## Point defects in crystals that contain oxygen and their calculated maximum gap near the Fermi level and maximum atomic spin moment

The table below lists the maximum gap near the Fermi level and maximum atomic spin moment of 8 point defects in crystals that contain oxygen, calculated with r2SCAN+D4 in VASP. Prior to these calculations, the crystal structures were relaxed with r2SCAN.

| crystal | crystal structure | defect | max. gap near the Fermi level (eV) | max. spin moment of an atom (μB) |
|---|---|---|---|---|
| RbLuO2 | R-3m | H interstitial, cell of 29 atoms | 3.335 | 0.076 |
| SrSiO3 | cubic perovskite | Sb-doped, cell of 40 atoms | 2.265 | 0.322 |
| Mg4ZnCdO6 | Pm | Mg vacancy (site 2 of 4), cell of 23 atoms | 2.760 | 0.359 |
| Mg2Zn2CdO5 | Cm | Zn vacancy (site 1 of 2), cell of 29 atoms | 1.703 | 0.370 |
| LuAl3O6 | R3 | Lu vacancy, cell of 39 atoms | 5.075 | 0.571 |
| In2O3 | R-3c | 16.7% N | 0.973 | 0.578 |
| MgZn3O4 | P3m1 | Cu-doped, cell of 32 atoms | 0.529 | 0.683 |
| BSbO4 | I-4 | Sb vacancy, cell of 23 atoms | 1.097 | 1.017 |

A tendency can be observed for the maximum atomic spin moment to be smaller in crystals whose maximum gap near the Fermi level is larger, though not without exceptions. The Lu vacancy in LuAl3O6 departs from this tendency: its maximum gap near the Fermi level is larger than that of Sb-doped SrSiO3 (5.075 eV against 2.265 eV), yet its maximum atomic spin moment is larger (0.571 μB against 0.322 μB). The maximum gap near the Fermi level ranges from 0.529 eV for Cu-doped MgZn3O4 to 5.075 eV for the Lu vacancy in LuAl3O6.